## Tabulated formation energy and volume per atom for crystals that contain vanadium

For 10 crystals that contain vanadium, the formation energy and volume per atom were computed with VASP 6.6.1 using PBE. The values are collected in the table below.

| crystal | structure | formation energy (eV/atom) | volume per atom (Å³) |
|---|---|---|---|
| V3Mn2CoC | Fd-3m | -0.226 | 11.38 |
| Ho9VRe3Pb | P6_3/mmc | -0.037 | 24.90 |
| VZnFeCo | P-43m | -0.140 | 11.63 |
| VCrC | P2_12_12 | -0.312 | 10.34 |
| NaLiNbVS6 | R3 | -0.909 | 23.14 |
| Hf9V4Si | P6_3/mmc | -0.103 | 19.35 |
| NdYV8B2 | P6/mmm | 0.039 | 15.38 |
| LiErV | P6_3mc | 0.365 | 21.11 |
| Sc2VRhSi3 | Pnma | -0.780 | 15.96 |
| Sm7V6Al7 | P-3m1 | -0.094 | 21.31 |

Ordering the crystals by formation energy does not bring any clear order into their values of volume per atom. The highest formation energy in the table, 0.365 eV/atom, belongs to LiErV, whereas NaLiNbVS6 has the lowest, -0.909 eV/atom.